Calculated volume per atom, effective electron mass and density for crystals that contain silver

This table covers volume per atom, effective electron mass and density for 8 crystals that contain silver. The numbers come from calculations. They were run in Quantum ESPRESSO with PBEsol. The atomic mass values are not results of the calculations. They follow from the composition in the formula.

<table>
<tr><th>crystal</th><th>mean atomic mass (u)</th><th>volume per atom (Å³)</th><th>electron mass (mₑ)</th><th>density (g/cm³)</th></tr>
<tr><td>Cu7AgO4 (C2/m)</td><td>51</td><td>13.0</td><td>0.86</td><td>6.56</td></tr>
<tr><td>NbAg3Te2S2 (Cmm2)</td><td>92</td><td>28.3</td><td>1.01</td><td>5.40</td></tr>
<tr><td>CsRbInAgF6 (F-43m)</td><td>56</td><td>18.0</td><td>0.44</td><td>5.13</td></tr>
<tr><td>ScAgS2 (P3m1)</td><td>54</td><td>20.1</td><td>0.82</td><td>4.49</td></tr>
<tr><td>Li3AgBr4 (Pm-3m)</td><td>56</td><td>21.2</td><td>0.25</td><td>4.38</td></tr>
<tr><td>AgCNO (R3m)</td><td>37</td><td>14.6</td><td>0.71</td><td>4.25</td></tr>
<tr><td>Na3AgF4 (Pm-3m)</td><td>32</td><td>13.4</td><td>0.49</td><td>3.91</td></tr>
<tr><td>LiAgB2H8 (P3m1)</td><td>12</td><td>9.6</td><td>0.67</td><td>2.09</td></tr>
</table>

- The top value of the volume per atom belongs to NbAg3Te2S2: 28.3 Å³. The bottom value belongs to LiAgB2H8: 9.6 Å³.
- The mean atomic mass tends to follow the volume per atom. Crystals whose volume per atom is larger mostly have a mean atomic mass that is higher.
- ScAgS2 and CsRbInAgF6 break this trend. ScAgS2 has the larger volume per atom of the two, 20.1 Å³ against 18.0 Å³. Yet its mean atomic mass is lower: 54 u against 56 u.